# Crystals that contain nitrogen: calculated transverse speed of sound, elastic constant C13 and elastic constant C12

Calculations with MACE-MPA-0 in MACE yielded the transverse speed of sound, elastic constant C13 and elastic constant C12 of 10 crystals that contain nitrogen, which are listed below.

| crystal | structure | transverse speed of sound (km/s) | C13 (GPa) | C12 (GPa) |
|---|---|---|---|---|
| Ga3BP2N2 | P-4m2 | 3.33 | 72.66 | 35.56 |
| TiTaNbN3 | I4mm | 3.21 | 183.28 | 289.85 |
| Ti4VCN4 | R3m | 5.38 | 163.74 | 131.41 |
| ScAlInN3 | P3m1 | 4.36 | 101.97 | 145.14 |
| Zr2HfNbN4 | R3m | 3.59 | 211.36 | 180.26 |
| Ti4NbN5 | I4/mmm | 4.95 | 105.13 | 229.52 |
| TaNbN | P3m1 | 2.25 | 206.96 | 171.48 |
| YTaN2 | P6_3/mmc | 3.86 | 147.54 | 187.61 |
| Ga5AsP3N | R3m | 2.75 | 47.66 | 61.26 |
| YSc2In2N5 | R3m | 4.12 | 83.48 | 98.89 |

We find no systematic dependence of the transverse speed of sound on the elastic constant C12 among these crystals. For the 3 crystals that contain titanium, the mean transverse speed of sound amounts to 4.51 km/s. The remaining crystals average 3.47 km/s. The transverse speed of sound ranges from 2.25 km/s for TaNbN to 5.38 km/s for Ti4VCN4.